**Crystals of four elements: density and maximum zone-centre phonon frequency without LO shift**

The table below gives calculated values of the density and maximum zone-centre phonon frequency without LO shift for 8 crystals of four elements. All calculations used rev-vdW-DF2 as implemented in CP2K.

```
crystal    structure  density (g/cm³)  max. phonon at Γ, no LO shift (cm⁻¹)
K2CuAsCl6      Fm-3m            2.875                                   283
HfSnSe2S2         Pm            5.795                                   302
CaYSbS        P4/mmm            4.364                                   267
WMoTe2S2       P-6m2            7.601                                   400
Ga2InAsP2       P3m1            4.582                                   336
TiNbW2Si4       Pmm2            8.526                                   417
GaInSbP         Pmm2            4.964                                   296
WMoSe2S2        P3m1            7.194                                   433
```

At 8.526 g/cm³, the density of TiNbW2Si4 is the highest in the table. That of K2CuAsCl6, 2.875 g/cm³, is the lowest. Crystals with a higher density tend to have a higher maximum zone-centre phonon frequency without LO shift as well. One departure from this trend involves HfSnSe2S2 and Ga2InAsP2: although the density of HfSnSe2S2 is higher (5.795 g/cm³ versus 4.582 g/cm³), its maximum zone-centre phonon frequency without LO shift, 302 cm⁻¹, is lower than that of Ga2InAsP2, 336 cm⁻¹. Averaged over the 3 crystals that contain tungsten, the density is 7.774 g/cm³. The remaining ones average 4.516 g/cm³.

Whether each of these crystals can actually be made is not established by such calculations. Some are known only on paper.